Collected here are the band gap, surface energy, mean nearest-neighbour distance and electron affinity of 9 films with (100) faces. None of the values is taken from experiment, since each was obtained in a PBEsol calculation with VASP 6.6.1.

| crystal | crystal structure | film | band gap (eV) | surface energy (J/m²) | mean nearest-neighbour distance (Å) | electron affinity (eV) |
|---|---|---|---|---|---|---|
| Sn4PbTe4Se(100) | I4/mmm | 8.8 Å | 0.24 | 0.318 | 2.9396 | 4.1 |
| HfWO4(100) | P2_1 | 9.8 Å | 0.31 | 1.273 | 2.0023 | 4.3 |
| AlGa2As2N(100) | Imm2 | 3.7 Å | 0.37 | 0.635 | 2.1328 | 4.5 |
| Ga2AsP(100) | P-4m2 | 9.8 Å | 0.69 | 0.778 | 2.3737 | 4.3 |
| Ga5As2P3(100) | C2 | 13.1 Å | 0.92 | 1.142 | 2.4030 | 4.0 |
| Al3SbAs2(100) | Imm2 | 8.3 Å | 0.96 | 0.705 | 2.4785 | 4.3 |
| Ag2Se(100) | P2_12_12_1 | 4.5 Å | 1.25 | 0.344 | 2.5240 | 4.2 |
| HfSnO4(100) | Cmmm | 6.8 Å | 1.76 | 0.910 | 1.9998 | 6.0 |
| K2MgCl4(100) | I4/mmm | 9.8 Å | 4.53 | 0.182 | 2.6288 | 1.8 |

As a rule, though not without exceptions, the crystals with a larger mean nearest-neighbour distance are those with a smaller electron affinity. An exception to the trend appears when Ag2Se(100) is compared with Ga5As2P3(100). The mean nearest-neighbour distance of Ag2Se(100), 2.5240 Å, is larger than that of Ga5As2P3(100), 2.4030 Å, and still its electron affinity is larger, 4.2 eV against 4.0 eV. The calculated electron affinity reaches its largest value for HfSnO4(100), namely 6.0 eV, and its smallest for K2MgCl4(100), namely 1.8 eV.